## Table of change in volume per atom and distance to the site's neighbours for point defects in crystals that contain tin

Below are the change in volume per atom and distance to the site's neighbours of 7 point defects in crystals that contain tin. All values come from r2SCAN+rVV10 calculations run in the unnamed code.

\begin{tabular}{lrrrr}
\hline
crystal & crystal structure & defect & change in volume (\%) & mean distance to neighbours (Å) \\
\hline
SnSe2 & CdI2 type & Co-doped, cell of 27 atoms & -3.7 & 2.429 \\
Hf2SnSe3S3 & P3m1 & Al-doped, cell of 36 atoms & -3.0 & 2.476 \\
Si9Sn & R3m & As-doped, cell of 40 atoms & -1.5 & 2.419 \\
SnO & P4/nmm & 5\% Tl & -0.1 & 2.562 \\
SnPb3Te3Se & P4/mmm & Bi-doped, cell of 32 atoms & 0.0 & 3.140 \\
LaNi2SiSn & I4mm & Ga-doped, cell of 25 atoms & 0.9 & 2.539 \\
CuAgHgSnTe4 & I-4 & Mg-doped, cell of 40 atoms & 1.9 & 2.779 \\
\hline
\end{tabular}

The change in volume per atom and the distance to the site's neighbours tend to rise together: a larger change in volume per atom usually goes with a larger distance to the site's neighbours. As-doped Si9Sn and Co-doped SnSe2 go against this tendency. The change in volume per atom of As-doped Si9Sn is larger (-1.5 % against -3.7 %), yet its distance to the site's neighbours is smaller: 2.419 Å against 2.429 Å. Of the crystals, 3 contain selenium. Their mean change in volume per atom is -2.2 %, compared with 0.3 % for the remainder.